# Calculated defect formation energy and outward shift of the neighbours for point defects in crystals that contain zinc

We calculated defect formation energy and outward shift of the neighbours for 8 point defects in crystals that contain zinc with PET-OMat-S in UPET 0.3.1, and the results are collected in the table below.

| crystal | crystal structure | defect | defect formation energy (eV) | mean outward shift of neighbours (Å) |
|---|---|---|---|---|
| Mg2ZnO3 | P-3m1 | Zn vacancy, cell of 23 atoms | 5.028 | 0.1 |
| Mg3ZnSe4 | R-3m | Mg vacancy (site 1 of 2), cell of 31 atoms | 3.646 | 0.0 |
| MgZnSe2 | P3m1 | Zn vacancy (site 1 of 3), cell of 35 atoms | 3.202 | 0.0 |
| ZnRuB4 | Pmm2 | Ru vacancy, cell of 23 atoms | 2.924 | 0.0 |
| Zn2TeSe | P3m1 | Zn vacancy (next to 4 Se), cell of 31 atoms | 2.618 | 0.0 |
| Zn3Cd2Te4Se | R3m | Zn-on-Cd antisite (next to 3 Se and 1 Te), cell of 30 atoms | 0.029 | -0.1 |
| Zn3Te2Se | P3m1 | Zn vacancy (site 4 of 6), cell of 35 atoms | 1.924 | -0.2 |
| CaZnO2 | P3m1 | Zn-on-Ca antisite (site 1 of 3), cell of 36 atoms | 2.582 | -0.2 |

Sorting by defect formation energy mostly sorts by outward shift of the neighbours as well: crystals with a higher defect formation energy generally show a larger outward shift of the neighbours. The Zn-on-Ca antisite in CaZnO2 goes against this: its defect formation energy is higher than that of the Zn-on-Cd antisite in Zn3Cd2Te4Se (2.582 eV against 0.029 eV), yet its outward shift of the neighbours is smaller (-0.2 Å against -0.1 Å).

If we split the table, the 3 crystals that contain tellurium come to 1.524 eV on average for defect formation energy, and the remaining ones to 3.476 eV. The defect formation energy hardly differs between the Zn vacancy in Zn2TeSe (2.618 eV) and the Zn-on-Ca antisite in CaZnO2 (2.582 eV), while the outward shift of the neighbours clearly does (0.0 Å and -0.2 Å). The defects are neutral, and their energies are for atoms exchanged with the pure elements.